**Computed transverse speed of sound and longitudinal speed of sound of crystals of space group C2/m**

The following 7 crystals of space group C2/m were calculated with GFN1-xTB in tblite 0.8.0. The table gives their transverse speed of sound and longitudinal speed of sound. The mean atomic mass is computed from the formula and is not an output of the calculations.

```
crystal   transverse speed of sound (km/s)  mean atomic mass (u)  longitudinal speed of sound (km/s)
Ti5C2N3                               4.77                    31                                 8.8
Ga4SnO8                               2.66                    40                                 5.3
CrW7                                  2.81                   167                                 5.2
CdPb5Se6                              1.82                   135                                 3.1
Ti3CN2                                4.65                    31                                 8.6
Si5Sn                                 3.49                    43                                 6.6
Ti5CN4                                4.47                    31                                 8.4
```

- Ti5C2N3 shows the highest longitudinal speed of sound in the table (8.8 km/s). The lowest longitudinal speed of sound belongs to CdPb5Se6 (3.1 km/s).
- In general, a higher longitudinal speed of sound goes with a higher transverse speed of sound in this table.
- Ga4SnO8 is an exception to this: its longitudinal speed of sound is higher than that of CrW7 (5.3 km/s against 5.2 km/s), yet its transverse speed of sound is lower (2.66 km/s against 2.81 km/s).
- A mean longitudinal speed of sound of 8.6 km/s is found for the 3 crystals that contain titanium. The other crystals average 5.0 km/s.